Point defects in crystals that contain zinc: calculated defect formation energy, gap between filled and empty levels and outward shift of the neighbours

Listed are 7 point defects in crystals that contain zinc with their defect formation energy, gap between filled and empty levels and outward shift of the neighbours, as calculated by r2SCAN in the unnamed plane-wave code.

| crystal | crystal structure | defect | defect formation energy (eV) | gap between filled and empty levels (eV) | mean outward shift of neighbours (Å) |
|---|---|---|---|---|---|
| ZnCd5S6 | P3m1 | S vacancy (site 4 of 6), cell of 47 atoms | 3.4 | 1.31 | -0.03 |
| ZnCdSn2O6 | R3 | O vacancy (4-fold site), cell of 39 atoms | 3.9 | 1.61 | -0.06 |
| ZnCu2GeS4 | I-42m | Cu vacancy, cell of 31 atoms | 0.8 | 0.00 | -0.06 |
| Zn3Hg2S5 | R3m | S vacancy (site 4 of 5), cell of 29 atoms | 2.3 | 0.78 | -0.07 |
| Zn2SeS | P3m1 | S vacancy (site 1 of 3), cell of 47 atoms | 4.2 | 1.50 | -0.22 |
| Zn2Cd3Te3S2 | R3m | S-on-Te antisite (next to 4 Cd), cell of 30 atoms | -0.9 | 0.62 | -0.24 |
| Zn3CdHg3Te7 | R3m | Te vacancy (site 2 of 7), cell of 41 atoms | 1.9 | 0.27 | -0.43 |

The gap between filled and empty levels is largest for the O vacancy in ZnCdSn2O6, with 1.61 eV, and smallest for the Cu vacancy in ZnCu2GeS4, with 0.00 eV. A general tendency is seen: as the gap between filled and empty levels becomes larger, the defect formation energy mostly becomes higher too. The tendency does not hold for the O vacancy in ZnCdSn2O6 compared with the S vacancy in Zn2SeS. With gap between filled and empty levels values of 1.61 eV and 1.50 eV, their defect formation energies are 3.9 eV and 4.2 eV, so the defect formation energy of the O vacancy in ZnCdSn2O6 is lower.